**Table: formation energy, effective electron mass, volume per atom and density for crystals of four elements**

The following table gives the formation energy, effective electron mass, volume per atom and density of 7 crystals of four elements. Every value in it was calculated with rev-vdW-DF2 in Quantum ESPRESSO.

| crystal | structure | formation energy (eV/atom) | electron mass (mₑ) | volume per atom (Å³) | density (g/cm³) |
|---|---|---|---|---|---|
| WMo3Te6Se2 | P3m1 | -0.26 | 0.517 | 24.279 | 7.95 |
| GeBiSbTe4 | P2_1/m | -0.15 | 0.116 | 31.797 | 6.82 |
| Y2GeSb2Te7 | P3m1 | -0.66 | 0.422 | 32.036 | 5.99 |
| SrPbSbI | R3m | -1.04 | 0.335 | 38.187 | 5.91 |
| GeBi2Sb2S7 | P3m1 | -0.39 | 0.209 | 24.304 | 5.46 |
| Ge4Te2SeS | P1 | -0.17 | 0.233 | 25.217 | 5.41 |
| Sc3GeSbSe7 | P3m1 | -1.15 | 0.960 | 24.524 | 4.98 |

On the whole, crystals with a higher formation energy have a smaller effective electron mass, though the rule is not strict. Compare WMo3Te6Se2 and SrPbSbI. The formation energy is -0.26 eV/atom for WMo3Te6Se2 and -1.04 eV/atom for SrPbSbI, the effective electron mass 0.517 mₑ and 0.335 mₑ. Here the crystal with the higher formation energy has the larger effective electron mass, contrary to the trend. The formation energy ranges from -1.15 eV/atom for Sc3GeSbSe7 up to -0.15 eV/atom for GeBiSbTe4.